In VASP 6.6.1, with r2SCAN, the band gaps were calculated for 8 crystals of space group Cm that contain selenium, and the table reports the results. The crystal structures had been relaxed with PBEsol before these calculations. From the formula alone follows the mean atomic mass, which is therefore not a calculated quantity.

```
crystal     band gap (eV)  mean atomic mass (u)
Hg2SeS                0.0                128.05
Cu2GeSe3              0.0                 72.77
CdFeSeS               0.5                 69.82
NbVWSe8               0.0                 87.22
TiTa2PbSe8            0.2                104.06
Cd2SeS                1.3                 83.96
Hg6TeSe2S3            0.0                132.11
Zn2SeS                2.3                 60.45
```

Along the series Zn2SeS 2.3 eV, Cd2SeS 1.3 eV, Hg2SeS 0.0 eV, where one element moves down its group, the band gap falls at each step. In general, a higher mean atomic mass goes with a smaller band gap in this table. With a mean atomic mass of 104.06 u, TiTa2PbSe8 exceeds Cu2GeSe3 (72.77 u) in this respect, yet the band gap of TiTa2PbSe8, 0.2 eV, is larger than that of Cu2GeSe3, 0.0 eV. The 5 crystals that contain sulfur have a mean band gap of 0.8 eV, the others one of 0.1 eV.